Band gaps for a set of crystals of three elements

This table gives calculated band gaps for 10 crystals of three elements. The method is rVV10, and the calculations were done in Quantum ESPRESSO. The structures were relaxed with a different method, r2SCAN, before these calculations. The mean atomic mass comes from the formula alone, not from the calculations.

| crystal | mean atomic mass (u) | band gap (eV) |
|---|---|---|
| YNbO4 (C2/m) | 41.0 | 3.4 |
| La2SO2 (P-3m1) | 68.4 | 2.8 |
| NaGaS2 (I-42d) | 39.2 | 2.5 |
| NaYSe2 (R-3m) | 67.5 | 1.8 |
| ZnSiN2 (R3m) | 30.4 | 0.8 |
| KHgCl3 (cubic perovskite) | 69.2 | 0.0 |
| ZnPtSi (half-Heusler) | 96.2 | 0.0 |
| Pd2SiGe (Pmc2_1) | 78.4 | 0.0 |
| TlHgCl3 (cubic perovskite) | 102.3 | 0.0 |
| HfTaC2 (C2/m) | 95.9 | 0.0 |

Compare La2SO2 and KHgCl3. Their mean atomic masses nearly match at 68.4 u and 69.2 u, while their band gaps are 2.8 eV and 0.0 eV. Where the mean atomic mass is higher, the band gap is mostly smaller. Not every crystal fits. La2SO2 has the higher mean atomic mass (68.4 u, against 30.4 u for ZnSiN2) but the larger band gap (2.8 eV, against 0.8 eV). The 3 crystals that contain silicon have a mean band gap of 0.3 eV. For the others, the mean is 1.5 eV.